Here are 8 arsenic-doped crystals with their change in volume per atom and substitution energy. Every value was computed with MACE-MPA-0, and the runs were done in MACE.

```
crystal     crystal structure                      defect  change in volume (%)  substitution energy (eV)
Ti3GeC2              P6_3/mmc  As-doped, cell of 48 atoms                 −0.15                     −0.28
AuGe2SbTe5               P3m1  As-doped, cell of 36 atoms                 −1.32                      0.64
SiC                    P6_3mc  As-doped, cell of 32 atoms                  0.75                      2.79
SnSeS                      C2  As-doped, cell of 24 atoms                  0.26                      1.30
Si9Ge                     R3m  As-doped, cell of 40 atoms                  0.12                      0.20
Hf4CN2                  I-4m2  As-doped, cell of 35 atoms                  3.76                      3.99
Pb4TeSe2S                Pmmm  As-doped, cell of 32 atoms                 −0.08                      1.39
IrGe4                  P3_121  As-doped, cell of 30 atoms                  0.07                      0.02
```

- At the top of the range, the change in volume per atom of As-doped Hf4CN2 is largest, at 3.76 %. At the bottom sits As-doped AuGe2SbTe5, with −1.32 %.
- As a rule, though not without exceptions, a crystal with a higher substitution energy in this table also has a larger change in volume per atom.
- Compare As-doped AuGe2SbTe5 with As-doped IrGe4: the substitution energy is higher for As-doped AuGe2SbTe5 (0.64 eV against 0.02 eV), while the change in volume per atom is smaller (−1.32 % against 0.07 %).
- Averaged over the 3 crystals that contain carbon, the change in volume per atom is 1.45 %. For the others it is −0.19 %.

Each defect is neutral, and any atom added or removed is exchanged with its pure element.